Crystals that contain copper: maximum atomic spin moment and maximum atomic orbital moment

This table gives maximum atomic spin moment and maximum atomic orbital moment for 9 crystals that contain copper. None of these values are measured. They come from PBEsol+SOC calculations carried out in VASP 6.6.1. The crystal structures had been relaxed with r2SCAN before these calculations. The mean atomic mass in the table is not a result of the calculations. It follows directly from the formula.

| crystal | max. spin moment of an atom (μB) | mean atomic mass (u) | max. orbital moment of an atom (μB) |
|---|---|---|---|
| TiCu7 (Fm-3m) | 0.5 | 62 | 0.005 |
| TiCu3 (Cu3Au type) | 0.6 | 60 | 0.005 |
| MnCuO2 (I4_122) | 3.3 | 38 | 0.014 |
| VCu8 (I4/mmm) | 1.8 | 62 | 0.019 |
| SrCuO2 (Cmcm) | 0.2 | 46 | 0.020 |
| AlNi2Cu3O6 (C2/m) | 0.8 | 36 | 0.064 |
| Ta2CuO6 (P4_2/mnm) | 0.6 | 58 | 0.067 |
| CuGeO3 (R-3) | 0.6 | 37 | 0.081 |
| NiCu2SnS4 (I-4) | 0.7 | 54 | 0.100 |

Of all the crystals listed, MnCuO2 has the largest maximum atomic spin moment, at 3.3 μB. The smallest value belongs to SrCuO2, at 0.2 μB. We see no clear trend connecting the maximum atomic spin moment to the mean atomic mass here.